**Elastic constant C13 and bulk modulus for a set of crystals of three elements**

We report the elastic constant C13 and bulk modulus of 10 crystals of three elements. The values were obtained from PBEsol calculations in the unnamed code.

| crystal | C13 (GPa) | bulk modulus (GPa) |
|---|---|---|
| Pb4Te3Se (R3m) | 29.4 | 38.63 |
| TaNbTe8 (P422) | 12.8 | 38.89 |
| Ti2AlCu (P4mm) | 114.7 | 127.95 |
| Zn3CdO4 (P-4m2) | 124.2 | 133.91 |
| Ta2Al5Cu (P4/mmm) | 78.3 | 141.19 |
| ScPdSi (P-62m) | 118.0 | 145.16 |
| InAu2Pd (P4/mmm) | 141.5 | 155.73 |
| TaNbP2 (P4/mmm) | 65.4 | 192.09 |
| TiTaN (P3m1) | 136.8 | 247.27 |
| NbWC (P3m1) | 180.3 | 282.07 |

NbWC shows the highest elastic constant C13, 180.3 GPa. At the other end, TaNbTe8 has the lowest elastic constant C13, 12.8 GPa. In most cases, the crystals with the higher bulk modulus also have the higher elastic constant C13. The tendency does not hold for TaNbP2 and Zn3CdO4. Although TaNbP2 has a higher bulk modulus, 192.09 GPa compared with 133.91 GPa, its elastic constant C13 of 65.4 GPa is lower than the 124.2 GPa of Zn3CdO4.